Here we collect calculated lattice parameter a, transverse speed of sound, electronic permittivity and birefringence for 7 crystals of space group R3 that contain oxygen. The calculations used PBEsol and were run in the unnamed plane-wave code.

```
crystal       a (Å)  transverse speed of sound (km/s)  electronic relative permittivity  birefringence, extraordinary less ordinary index
Mg2GeSnO6    5.1337                              4.04                             3.829                                           -0.1029
MgSc2HfO6    5.3000                              3.78                             4.429                                           -0.0698
Y3InO6       5.6892                              3.25                             4.346                                           -0.0649
Y3AlO6       5.5202                              3.69                             4.208                                           -0.0563
Zn4Si3GeO12  4.8939                              4.79                             4.226                                           -0.0261
Zn4SiGe3O12  4.9835                              4.25                             4.621                                           -0.0231
LiTa2AgO6    5.3434                              2.85                             5.875                                           -0.0130
```

The lattice parameter a and the transverse speed of sound tend to move in opposite directions here: a larger lattice parameter a usually comes with a lower transverse speed of sound. The trend does not hold for Y3InO6 and LiTa2AgO6. The lattice parameter a is 5.6892 Å for Y3InO6 and 5.3434 Å for LiTa2AgO6, while the transverse speed of sound is 3.25 km/s and 2.85 km/s respectively, so the transverse speed of sound of Y3InO6 is higher. Zn4Si3GeO12 has the highest transverse speed of sound in the table (4.79 km/s), and LiTa2AgO6 the lowest (2.85 km/s). If we separate out the 3 crystals that contain germanium, their mean transverse speed of sound comes to 4.36 km/s, against 3.39 km/s for the rest.